### Calculated mean nearest-neighbour distance, density and formation energy of crystals that contain chromium

The table covers 19 crystals that contain chromium. Each row gives the mean nearest-neighbour distance, density and formation energy as calculated with MACE-MPA-0 in MACE 0.3.16.

```json
[
  {"crystal": "CrSb2 (Pnn2)", "mean nearest-neighbour distance (Å)": 2.71, "density (g/cm³)": 7.2, "formation energy (eV/atom)": 0.079},
  {"crystal": "CrSb (zinc blende)", "mean nearest-neighbour distance (Å)": 2.70, "density (g/cm³)": 4.8, "formation energy (eV/atom)": 0.582},
  {"crystal": "NbCrTe4 (Cmmm)", "mean nearest-neighbour distance (Å)": 2.70, "density (g/cm³)": 6.5, "formation energy (eV/atom)": -0.181},
  {"crystal": "HfCr2 (P6_3/mmc)", "mean nearest-neighbour distance (Å)": 2.64, "density (g/cm³)": 10.4, "formation energy (eV/atom)": -0.089},
  {"crystal": "CrSi (CsCl type)", "mean nearest-neighbour distance (Å)": 2.49, "density (g/cm³)": 5.6, "formation energy (eV/atom)": -0.078},
  {"crystal": "Cr2MoSi6 (C222)", "mean nearest-neighbour distance (Å)": 2.46, "density (g/cm³)": 5.4, "formation energy (eV/atom)": -0.375},
  {"crystal": "Cr3Ag2TeSeS5 (P3)", "mean nearest-neighbour distance (Å)": 2.42, "density (g/cm³)": 5.7, "formation energy (eV/atom)": -0.417},
  {"crystal": "Nb2MnCrP2 (Pmn2_1)", "mean nearest-neighbour distance (Å)": 2.39, "density (g/cm³)": 7.4, "formation energy (eV/atom)": -0.807},
  {"crystal": "CrP (Pnma)", "mean nearest-neighbour distance (Å)": 2.32, "density (g/cm³)": 5.6, "formation energy (eV/atom)": -0.563},
  {"crystal": "NbCrW2C4 (Pmm2)", "mean nearest-neighbour distance (Å)": 2.16, "density (g/cm³)": 11.4, "formation energy (eV/atom)": -0.045},
  {"crystal": "CrW3MoN5 (P3m1)", "mean nearest-neighbour distance (Å)": 2.14, "density (g/cm³)": 13.2, "formation energy (eV/atom)": -0.324},
  {"crystal": "ZrCrCN (P3m1)", "mean nearest-neighbour distance (Å)": 2.13, "density (g/cm³)": 6.6, "formation energy (eV/atom)": -0.405},
  {"crystal": "Ti2TaCrC4 (Cmmm)", "mean nearest-neighbour distance (Å)": 2.13, "density (g/cm³)": 7.9, "formation energy (eV/atom)": -0.618},
  {"crystal": "ZrCr2MoN4 (P3m1)", "mean nearest-neighbour distance (Å)": 2.13, "density (g/cm³)": 7.3, "formation energy (eV/atom)": -0.583},
  {"crystal": "ZrCrCN (Cm)", "mean nearest-neighbour distance (Å)": 2.12, "density (g/cm³)": 6.8, "formation energy (eV/atom)": -0.678},
  {"crystal": "CrMoN2 (Cm)", "mean nearest-neighbour distance (Å)": 2.08, "density (g/cm³)": 7.9, "formation energy (eV/atom)": -0.404},
  {"crystal": "NbCrN (P4/nmm)", "mean nearest-neighbour distance (Å)": 2.06, "density (g/cm³)": 7.8, "formation energy (eV/atom)": -0.757},
  {"crystal": "Nb2Cr2CN (P4mm)", "mean nearest-neighbour distance (Å)": 2.03, "density (g/cm³)": 7.6, "formation energy (eV/atom)": -0.574},
  {"crystal": "CrMoB2 (I4_1md)", "mean nearest-neighbour distance (Å)": 2.03, "density (g/cm³)": 7.5, "formation energy (eV/atom)": -0.489}
]
```

There is a tendency for the mean nearest-neighbour distance to be larger where the formation energy is higher. An exception to this is CrMoN2 compared with Nb2MnCrP2. Its formation energy is higher (-0.404 eV/atom against -0.807 eV/atom), and still its mean nearest-neighbour distance (2.08 Å) is smaller than that of Nb2MnCrP2 (2.39 Å).